## Sheets that contain nitrogen: computed band gap and energy above the bulk

We calculate the band gap and energy above the bulk of 10 sheets that contain nitrogen with PBE+D3(BJ), using GPAW 26.7.0, and collect the results in the table below.

```
crystal	form	band gap (eV)	energy above the bulk (J/m²)
ScNbBr2N2	single layer	0.85	0.283
BNO2	single layer	0.40	0.230
TiIN	3 layers	0.00	0.332
ZrTi3N4Cl4	2 layers	0.58	0.278
TaIN	2 layers	0.00	0.599
NbWI2N2	2 layers	0.00	0.734
ZrHf3N4Cl4	2 layers	2.13	0.289
B4PN3	5 layers	2.49	0.316
NiBBiN	2 layers	0.00	0.872
MgSe3N	2 layers	0.00	0.457
```

The table shows a tendency for the energy above the bulk to decrease as the band gap increases. A case that does not fit is the comparison of B4PN3 (band gap 2.49 eV, energy above the bulk 0.316 J/m²) with BNO2 (band gap 0.40 eV, energy above the bulk 0.230 J/m²), where the larger band gap is accompanied by a higher energy above the bulk. Averaging over the 3 crystals that contain iodine, we obtain a band gap of 0.00 eV. The remaining crystals average 0.92 eV.